# Density, volume per atom, minimum direct gap and lattice parameter b in a set of crystals of space group C222

Using the unnamed code at the r2SCAN+D3(BJ)-ATM level, I obtained the density, volume per atom, minimum direct gap and lattice parameter b for 6 crystals of space group C222, as tabulated below.

| crystal | density (g/cm³) | volume per atom (Å³) | minimum direct gap (eV) | b (Å) |
|---|---|---|---|---|
| Zr3HfO8 | 5.651 | 14.21 | 4.633 | 10.63 |
| HfSn3O8 | 6.704 | 13.68 | 3.266 | 10.36 |
| HfTi3O8 | 5.196 | 11.99 | 2.677 | 9.84 |
| Sn2CO6 | 3.920 | 16.26 | 2.420 | 9.01 |
| Ge2CO6 | 3.612 | 12.94 | 4.319 | 8.47 |
| Si2CO6 | 2.646 | 11.45 | 6.842 | 8.09 |

Of all entries, Zr3HfO8 has the largest lattice parameter b (10.63 Å) and Si2CO6 the smallest (8.09 Å). Crystals with a larger lattice parameter b tend to have a higher density as well. An exception: Zr3HfO8 has a larger lattice parameter b than HfSn3O8 (10.63 Å against 10.36 Å), yet its density of 5.651 g/cm³ is lower than the 6.704 g/cm³ of HfSn3O8. Down the group, the lattice parameter b grows at each step: Si2CO6 8.09 Å, Ge2CO6 8.47 Å, Sn2CO6 9.01 Å. The 3 crystals that contain carbon have a mean lattice parameter b of 8.52 Å, against 10.28 Å for the rest.